Crystals with the hcp structure: lattice parameter c, Drude plasma energy, Fermi velocity and product of resistivity and mean free path

For 8 crystals with the hcp structure, the lattice parameter c, Drude plasma energy, Fermi velocity and product of resistivity and mean free path listed here were obtained from calculations with r2SCAN, carried out in the unnamed plane-wave code.

```
crystal  c (Å)  Drude plasma energy (eV)  mean Fermi velocity (×10⁵ m/s)  resistivity × mean free path (×10⁻¹⁶ Ω m²)
La       6.002                     4.912                            3.57                                       9.462
Os       4.320                     8.616                            8.21                                       5.586
Lu       5.454                     4.089                            3.04                                      10.186
Sc       5.192                     3.785                            2.37                                       9.093
Na       6.170                     6.110                           10.87                                      14.275
Li       5.050                     6.749                            8.42                                       9.902
Sn       5.401                    10.390                           13.53                                       6.974
Ir       4.420                     9.445                            5.48                                       3.882
```

A tendency is apparent: the product of resistivity and mean free path is mostly larger in those crystals where the lattice parameter c is larger. Compare Sn and Li: the lattice parameter c is larger for Sn (5.401 Å against 5.050 Å), whereas the product of resistivity and mean free path of Sn is smaller (6.974 ×10⁻¹⁶ Ω m² against 9.902 ×10⁻¹⁶ Ω m²). This does not follow the tendency.